This screening covered 8 crystals of space group P312. Their band gaps were computed with PBEsol in CP2K and are collected in the table. The structures were not relaxed with the method used for these calculations. They come from an earlier relaxation with r2SCAN. The mean atomic mass is not a calculated result. It follows directly from the chemical formula.

```
crystal   band gap (eV)  mean atomic mass (u)
NbAl10W            0.00                  45.5
Al10WMo            0.00                  45.8
TiAl10W            0.00                  41.8
TaAl10W            0.00                  52.9
CaBiAsO6           1.84                  46.7
SrBiAsO6           1.88                  51.9
BaBiAsO6           1.92                  57.5
SrPtTeO6           2.24                  56.3
```

The band gap climbs without a break along CaBiAsO6 1.84 eV, SrBiAsO6 1.88 eV, BaBiAsO6 1.92 eV, where one element is replaced by the one below it in the periodic table. Where the band gap is larger, the mean atomic mass is usually higher too. Compare CaBiAsO6 and TaAl10W. The band gap of CaBiAsO6 (1.84 eV) is larger than that of TaAl10W (0.00 eV), but the mean atomic mass of CaBiAsO6 (46.7 u) is lower than that of TaAl10W (52.9 u). The 4 crystals that contain oxygen have a mean band gap of 1.97 eV, compared with 0.00 eV for the rest.

It is worth remembering that PBEsol usually gives band gaps smaller than those measured.